We tabulate the minimum direct gap and extinction coefficient at 589 nm for 6 crystals of space group I-4 that contain selenium. Every entry was calculated. The method is r2SCAN, and the program is VASP.

```
crystal      minimum direct gap (eV)  extinction coefficient at 589 nm
Li2AlGaSe4                     3.155                              0.00
AlGaAg2Se4                     1.278                              0.18
MgCuAgSiSe4                    1.141                              0.23
ZnCuAgSiSe4                    0.715                              0.47
AlGaCu2Se4                     0.989                              0.49
CuAgHgSiSe4                    0.164                              0.90
```

- Li2AlGaSe4 has the largest minimum direct gap in the table, at 3.155 eV. CuAgHgSiSe4 has the smallest, at 0.164 eV.
- Crystals with a higher extinction coefficient at 589 nm mostly have a smaller minimum direct gap. This is a tendency, not a strict rule.
- An exception: AlGaCu2Se4 has an extinction coefficient at 589 nm of 0.49, above the 0.47 of ZnCuAgSiSe4. Its minimum direct gap, 0.989 eV, is larger than the 0.715 eV of ZnCuAgSiSe4.
- Among the crystals here, 3 contain silicon. For these, the minimum direct gap averages 0.673 eV. For all others it averages 1.807 eV.